### Crystals of two elements: volume per atom, density and transverse speed of sound

Listed below are 15 crystals of two elements with their volume per atom, density and transverse speed of sound, each worked out in SIESTA with LDA. With LDA, volumes are usually a bit smaller than the measured values, and the densities correspondingly a bit too high.

\begin{tabular}{lrrrr}
\hline
crystal & structure & volume per atom (Å³) & density (g/cm³) & transverse speed of sound (km/s) \\
\hline
SiC3 & P-4m2 & 7.90 & 3.4 & 8.991 \\
Au3Pd & P-6m2 & 16.06 & 18.0 & 1.433 \\
Sc3Hf & P-6m2 & 21.83 & 6.0 & 2.586 \\
GeS & rock salt & 19.03 & 4.6 & 3.541 \\
CoSn & P6/mmm & 16.13 & 9.1 & 3.026 \\
InAs & zinc blende & 27.69 & 5.7 & 2.215 \\
WN & NiAs type & 9.95 & 16.5 & 2.779 \\
Ru3W & Pmmm & 13.78 & 14.7 & 3.474 \\
SnBi & rock salt & 30.24 & 9.0 & 1.634 \\
Sb2Te3 & R-3m & 31.38 & 6.6 & 2.113 \\
Nb3Ag & Fm-3m & 17.09 & 9.4 & 2.047 \\
AlN & rock salt & 8.10 & 4.2 & 7.738 \\
InSb & zinc blende & 33.99 & 5.8 & 1.950 \\
GeSe & rock salt & 21.85 & 5.8 & 2.953 \\
GaN & zinc blende & 11.17 & 6.2 & 4.196 \\
\hline
\end{tabular}

- The transverse speed of sound ranges from 1.433 km/s for Au3Pd up to 8.991 km/s for SiC3.
- If you sort the crystals by transverse speed of sound, the volume per atom generally falls as you go, if not at every single step.
- Not all crystals follow this pattern. The transverse speed of sound is higher for InAs (2.215 km/s) than for Au3Pd (1.433 km/s), whereas the volume per atom of InAs (27.69 Å³) is larger than that of Au3Pd (16.06 Å³).
- If we split the table, the 3 crystals that contain nitrogen come to a mean transverse speed of sound of 4.904 km/s, against 2.997 km/s for all others.